### Sheets that contain aluminium compared by minimum direct gap and layer spacing

Calculated with PBE+D3(BJ) in GPAW 26.7.0, the minimum direct gap and layer spacing of 9 sheets that contain aluminium are collected in the table below.

```json
[
  {"crystal": "AlOF", "form": "3 layers", "minimum direct gap (eV)": 5.6, "layer spacing (Å)": 5.910},
  {"crystal": "AlBiS3", "form": "2 layers", "minimum direct gap (eV)": 0.8, "layer spacing (Å)": 9.411},
  {"crystal": "AlGaIn2Te2Se2", "form": "2 layers", "minimum direct gap (eV)": 0.9, "layer spacing (Å)": 8.404},
  {"crystal": "AlGaTe2", "form": "3 layers", "minimum direct gap (eV)": 1.5, "layer spacing (Å)": 8.426},
  {"crystal": "AlInCdS4", "form": "turned 180°, S over S", "minimum direct gap (eV)": 0.9, "layer spacing (Å)": 13.227},
  {"crystal": "Al2TeSe", "form": "turned 180°, Se over Te", "minimum direct gap (eV)": 1.8, "layer spacing (Å)": 8.994},
  {"crystal": "AlAuSe2", "form": "3 layers", "minimum direct gap (eV)": 0.5, "layer spacing (Å)": 5.468},
  {"crystal": "AlCuI4", "form": "2 layers", "minimum direct gap (eV)": 0.8, "layer spacing (Å)": 6.633},
  {"crystal": "AlGaCl6", "form": "2 layers", "minimum direct gap (eV)": 3.9, "layer spacing (Å)": 5.928}
]
```

There is no evident trend linking minimum direct gap to layer spacing in the data below. Of all entries, AlOF has the largest minimum direct gap at 5.6 eV, while AlAuSe2 has the smallest at 0.5 eV.